## Surface energy, work function and density of states near the Fermi level computed for a set of films that contain nitrogen

This table records the surface energy, work function and density of states near the Fermi level obtained for 8 films that contain nitrogen. All values were calculated with r2SCAN in GPAW.

| crystal | crystal structure | film | surface energy (J/m²) | work function (eV) | DOS within 0.2 eV of the Fermi level (states/eV per atom) |
|---|---|---|---|---|---|
| BaN2(010) | C2/c | 4.4 Å | 0.7 | 1.5 | 0.55 |
| Hf4CN3(010) | C2/m | 8.0 Å | 3.2 | 3.4 | 0.49 |
| Ti2VN3(110) | I4/mmm | 8.3 Å | 1.4 | 3.0 | 0.48 |
| ZrTiNbN3(010) | Imm2 | 4.4 Å | 1.4 | 2.6 | 0.45 |
| Ta5NbC3N3(010) | Amm2 | 9.1 Å | 3.4 | 4.4 | 0.39 |
| HfN(10-10) | NiAs type | 10.8 Å | 2.2 | 3.9 | 0.36 |
| HfTi2CN2(010) | Imm2 | 8.7 Å | 1.6 | 2.9 | 0.28 |
| HfTiCrN3(010) | Imm2 | 8.6 Å | 1.3 | 2.8 | 0.22 |

No clear relation between work function and density of states near the Fermi level was seen in this table. At 0.55 states/eV per atom, BaN2(010) showed the highest density of states near the Fermi level of the table. HfTiCrN3(010) showed the lowest density of states near the Fermi level, at 0.22 states/eV per atom. The 4 crystals that contain hafnium had a mean density of states near the Fermi level of 0.34 states/eV per atom, the others one of 0.47 states/eV per atom.